## Summary: minimum direct gap and ionisation energy of sheets that contain selenium

Using GPAW 26.7.0 with r2SCAN, I calculated the minimum direct gap and ionisation energy of 9 sheets that contain selenium, and these are the values. The calculations start from structures previously relaxed with rev-vdW-DF2.

```
crystal                    form  minimum direct gap (eV)  ionisation energy (eV)
WSe2       parallel, Se over Se                    1.727                   5.271
GeSe                   3 layers                    1.149                   4.694
Ge4Se3S            single layer                    1.441                   4.700
Ge2SeS                 3 layers                    1.414                   4.891
Ge2TeSe            single layer                    0.790                   4.354
GaSe                   3 layers                    1.719                   5.617
Pb2TeSe            single layer                    1.181                   4.501
PtSe2                  2 layers                    1.047                   5.180
WMoTe2Se2          single layer                    1.378                   5.049
```

The minimum direct gap ranges from 0.790 eV for Ge2TeSe to 1.727 eV for WSe2. As a tendency, I see a higher ionisation energy in the crystals whose minimum direct gap is larger. Ge4Se3S and PtSe2 go against this. Ge4Se3S has the larger minimum direct gap of the two (1.441 eV against 1.047 eV), but its ionisation energy of 4.700 eV is lower than the 5.180 eV of PtSe2. The mean minimum direct gap is 1.116 eV for the 3 crystals that contain tellurium and 1.416 eV for the remaining ones.